### Crystals of three elements: calculated band gaps

Using Quantum ESPRESSO 7.5 with revPBE+D3(BJ), I obtained band gaps for 9 crystals of three elements. These are listed in the table. For the structures, I used those obtained earlier by relaxation with PBEsol. Unlike the other values, the mean atomic mass follows from the formula alone.

| crystal | structure | mean atomic mass (u) | band gap (eV) |
|---|---|---|---|
| CuBiS2 | Amm2 | 84 | 0.0 |
| Cu2Ag3Cl5 | C2/m | 63 | 0.8 |
| Al6AsP5 | P3m1 | 33 | 1.3 |
| Zn4SnS6 | Cc | 52 | 1.4 |
| GaInO3 | R-3 | 47 | 1.9 |
| MgZnO2 | P-4m2 | 30 | 2.1 |
| SiGeO4 | I4_1md | 27 | 3.2 |
| AlBN2 | Cm | 16 | 5.0 |
| CsSbF6 | R-3 | 46 | 5.4 |

Crystals with a larger band gap mostly have a lower mean atomic mass. GaInO3 and Al6AsP5 are an exception. GaInO3 has the larger band gap (1.9 eV against 1.3 eV). Yet its mean atomic mass is higher, at 47 u against 33 u.

I record a further deviation for CsSbF6 relative to MgZnO2: the band gap of CsSbF6 (5.4 eV) is larger than that of MgZnO2 (2.1 eV), whereas the mean atomic mass of CsSbF6 (46 u) is higher than that of MgZnO2 (30 u). I find the largest band gap for CsSbF6 (5.4 eV) and the smallest for CuBiS2 (0.0 eV).